Below are 7 crystals that contain selenium. For each one, unnamed-code calculations at the r2SCAN level give the basal-plane lattice thermal conductivity at 300 K and mean nearest-neighbour distance shown.

```
crystal,structure,basal-plane lattice thermal conductivity at 300 K (W/(m K)),mean nearest-neighbour distance (Å)
MgZn3Te2Se2,P3m1,8.37,2.54
Mg2TeSe,I-42d,11.01,2.64
Cd4Te2SeS,P3m1,3.68,2.68
GaCd2AgSe4,I-42m,2.06,2.51
Zn2TeSe,I-42d,11.09,2.51
Zn5Cd2Se7,R3m,6.57,2.48
Zn5Te2Se3,R3m,10.96,2.49
```

The basal-plane lattice thermal conductivity at 300 K and the mean nearest-neighbour distance show no clear relation in this table. Of all entries, Cd4Te2SeS shows the largest mean nearest-neighbour distance (2.68 Å) and Zn5Cd2Se7 the smallest (2.48 Å).

Not every crystal here is known to exist. Calculations of this kind do not show which ones can be made.